**A look at band gap, effective electron mass and volume per atom in crystals of three elements**

For 10 crystals of three elements, we calculated the band gap, effective electron mass and volume per atom. The calculations used r2SCAN and were carried out in VASP.

| crystal | band gap (eV) | electron mass (mₑ) | volume per atom (Å³) |
|---|---|---|---|
| Cd3Se2S (R3) | 1.19 | 0.11 | 27.7 |
| Al2SbP (P-4m2) | 0.93 | 0.27 | 24.7 |
| WMoO6 (C2/m) | 0.64 | 0.27 | 13.1 |
| CdPb3S4 (Pmmm) | 0.33 | 0.30 | 25.1 |
| YAg3Br6 (Fm-3m) | 0.62 | 0.37 | 32.9 |
| CdPbSe2 (P3m1) | 1.24 | 0.37 | 33.7 |
| Si3GeO8 (P2/m) | 4.81 | 0.49 | 8.2 |
| MgVS2 (C2/m) | 1.20 | 1.04 | 16.9 |
| NbV3O10 (Pm) | 1.54 | 1.24 | 14.4 |
| Ca4PdO6 (R-3c) | 2.19 | 1.72 | 12.7 |

The effective electron mass is largest for Ca4PdO6 (1.72 mₑ) and smallest for Cd3Se2S (0.11 mₑ). There is a clear tendency here. The band gap is usually larger when the effective electron mass is larger. The tendency does not hold for CdPb3S4 and Cd3Se2S. Of the two, CdPb3S4 has the larger effective electron mass, at 0.30 mₑ compared with 0.11 mₑ. But its band gap of 0.33 eV is smaller than the 1.19 eV of Cd3Se2S. Among the crystals, 4 contain oxygen. Their mean effective electron mass is 0.93 mₑ, compared with 0.41 mₑ for the others.